The table below gives the minimum optical phonon frequency, volume per atom and maximum zone-centre phonon frequency without LO shift of 14 crystals that contain gold, as calculated with SevenNet-l3i5 in SevenNet 0.13.0.

| crystal | structure | min. optical phonon at Γ (cm⁻¹) | volume per atom (Å³) | max. phonon at Γ, no LO shift (cm⁻¹) |
|---|---|---|---|---|
| Zn4Cu2AuRh | Pmmm | 69.8 | 14.2 | 205 |
| In2AuSn | P3m1 | 18.9 | 26.0 | 116 |
| LiAuB2C2 | P-3m1 | 22.7 | 10.0 | 1091 |
| AlAuO2 | P6_3/mmc | 53.8 | 11.5 | 649 |
| ScAuO3 | C2/c | 93.4 | 13.4 | 590 |
| Cd2NiAuPb2 | F222 | 29.5 | 22.7 | 181 |
| YAu2P2 | I4/mmm | -56.6 | 18.7 | 341 |
| Al2Cd4AuIr | R3m | 29.7 | 20.5 | 326 |
| NiCu4Au3Sn4 | Amm2 | 23.0 | 18.0 | 204 |
| InAuSe2 | R-3m | -49.0 | 22.9 | 125 |
| In8CdAu | C222 | 21.3 | 26.7 | 127 |
| Ce2AuO4 | I4/mmm | -149.9 | 14.7 | 532 |
| Sr4InAuN2 | Amm2 | 31.9 | 25.4 | 342 |
| YNbCoAu | Amm2 | -96.8 | 19.1 | 201 |

The largest volume per atom in the table belongs to In8CdAu (26.7 Å³). The smallest is that of LiAuB2C2 (10.0 Å³). Taken as a whole, the table shows a smaller volume per atom for crystals whose maximum zone-centre phonon frequency without LO shift is higher. An exception is found in Sr4InAuN2 and NiCu4Au3Sn4. The maximum zone-centre phonon frequency without LO shift of Sr4InAuN2 is higher (342 cm⁻¹ against 204 cm⁻¹), but its volume per atom, at 25.4 Å³, is larger than that of NiCu4Au3Sn4, at 18.0 Å³. YAu2P2 and Sr4InAuN2 have nearly the same maximum zone-centre phonon frequency without LO shift (341 cm⁻¹ and 342 cm⁻¹) but clearly different values of volume per atom (18.7 Å³ and 25.4 Å³). Averaged over the 4 crystals that contain indium, the volume per atom amounts to 25.2 Å³. For the others, the average is 16.3 Å³.

Negative values in the phonon table are to be read as imaginary frequencies, and their presence shows that the structure, in this form, is not stable.